Calculated bulk modulus, shear modulus and formation energy for crystals of three elements

Calculations with rev-vdW-DF2 in VASP gave the bulk modulus, shear modulus and formation energy of 12 crystals of three elements, which are collected in the table. Mean atomic masses follow from the formulas alone and are not part of the computed results.

\begin{tabular}{lrrrrr}
\hline
crystal & structure & bulk modulus (GPa) & shear modulus (GPa) & formation energy (eV/atom) & mean atomic mass (u) \\
\hline
MgZnCl4 & P-4m2 & 18.2 & 8.9 & -1.610 & 38.58 \\
In2TeSe & R3m & 23.9 & 12.7 & -0.369 & 109.05 \\
Zr2PtS6 & P-31m & 32.8 & 13.2 & -1.211 & 63.32 \\
AlInSe2 & Cm & 26.8 & 15.6 & -0.628 & 74.94 \\
Sb2Te2Se & Cm & 34.0 & 20.9 & -0.176 & 115.54 \\
ScSbSe3 & R3m & 37.3 & 23.2 & -0.982 & 80.73 \\
CdH2O2 & P-3m1 & 48.2 & 24.0 & -1.106 & 29.28 \\
Hf2Se3S & P3m1 & 35.8 & 25.4 & -1.442 & 104.33 \\
TiSeS & P3m1 & 38.4 & 27.1 & -1.319 & 52.97 \\
MoTeSe & P6\_3mc & 45.9 & 33.7 & -0.448 & 100.84 \\
Mg3H4O5 & P-3m1 & 59.5 & 40.5 & -2.029 & 13.08 \\
MgH2O2 & P-3m1 & 55.2 & 42.4 & -1.860 & 11.66 \\
\hline
\end{tabular}

The highest shear modulus in the table is that of MgH2O2, at 42.4 GPa, and the lowest is that of MgZnCl4, at 8.9 GPa. A higher bulk modulus mostly goes together with a higher shear modulus in this table. One departure from this concerns CdH2O2 and TiSeS. Although the bulk modulus of CdH2O2 is higher, at 48.2 GPa against 38.4 GPa, its shear modulus is lower, at 24.0 GPa against 27.1 GPa. Of the crystals listed, 3 contain oxygen. Their mean shear modulus is 35.6 GPa, while that of the others is 20.1 GPa.